The table below lists the minimum direct gap, mean nearest-neighbour distance and surface energy of 9 films with (10-10) faces that contain tellurium, calculated with PBE in VASP 6.6.1.

```
crystal          crystal structure    film  minimum direct gap (eV)  mean nearest-neighbour distance (Å)  surface energy (J/m²)
HgTe(10-10)                 P3_121  13.7 Å                     0.69                                 2.75                   0.14
CdTe(10-10)                 P3_221   5.3 Å                     1.03                                 2.84                   0.22
Mg3Te2Se(10-10)             P6_3mc   3.9 Å                     2.64                                 2.63                   0.26
BeTe(10-10)               wurtzite  13.8 Å                     2.34                                 2.41                   0.37
ZnTe(10-10)               wurtzite  15.1 Å                     1.45                                 2.64                   0.21
PtTe2(10-10)             CdI2 type   3.5 Å                     1.15                                 2.65                   0.25
CdSn2Te3(10-10)              P-3m1   3.9 Å                     0.48                                 2.88                   0.29
Pb3Te2Se(10-10)              P-3m1   3.9 Å                     0.36                                 2.93                   0.42
MgTe(10-10)              NiAs type  18.3 Å                     1.37                                 2.95                   0.41
```

As a rule, though with some exceptions, the crystals with the larger minimum direct gaps have the smaller mean nearest-neighbour distances. Not every pair follows the pattern. For MgTe(10-10) and HgTe(10-10), the minimum direct gaps are 1.37 eV and 0.69 eV, so MgTe(10-10) has the larger minimum direct gap, yet the mean nearest-neighbour distances are 2.95 Å and 2.75 Å, and the mean nearest-neighbour distance of MgTe(10-10) is the larger one.